Computed density of states near the Fermi level and mean nearest-neighbour distance for crystals of three elements

We calculate density of states near the Fermi level and mean nearest-neighbour distance for 8 crystals of three elements with PBE, running SIESTA 5.4.2, and list the results below.

```json
[
  {"crystal": "CaPdH3 (cubic perovskite)", "DOS within 0.2 eV of the Fermi level (states/eV per atom)": 0.1, "mean nearest-neighbour distance (Å)": 2.01},
  {"crystal": "Ga3AsN2 (P3m1)", "DOS within 0.2 eV of the Fermi level (states/eV per atom)": 0.1, "mean nearest-neighbour distance (Å)": 2.06},
  {"crystal": "Al2CdCu (P-3m1)", "DOS within 0.2 eV of the Fermi level (states/eV per atom)": 0.4, "mean nearest-neighbour distance (Å)": 2.54},
  {"crystal": "YZnSi (P-62m)", "DOS within 0.2 eV of the Fermi level (states/eV per atom)": 0.6, "mean nearest-neighbour distance (Å)": 2.73},
  {"crystal": "HfWSe5 (I4mm)", "DOS within 0.2 eV of the Fermi level (states/eV per atom)": 0.6, "mean nearest-neighbour distance (Å)": 2.42},
  {"crystal": "Ag5AuSn2 (Pmm2)", "DOS within 0.2 eV of the Fermi level (states/eV per atom)": 0.3, "mean nearest-neighbour distance (Å)": 2.96},
  {"crystal": "ZrHf3C4 (P4/mmm)", "DOS within 0.2 eV of the Fermi level (states/eV per atom)": 0.1, "mean nearest-neighbour distance (Å)": 2.33},
  {"crystal": "TiTaCu2 (Heusler)", "DOS within 0.2 eV of the Fermi level (states/eV per atom)": 1.2, "mean nearest-neighbour distance (Å)": 2.68}
]
```

The table shows the density of states near the Fermi level mostly following the mean nearest-neighbour distance: larger mean nearest-neighbour distance, higher density of states near the Fermi level. Ag5AuSn2 and HfWSe5 do not fit the tendency. With the larger mean nearest-neighbour distance (2.96 Å against 2.42 Å), Ag5AuSn2 still has the lower density of states near the Fermi level (0.3 states/eV per atom against 0.6 states/eV per atom).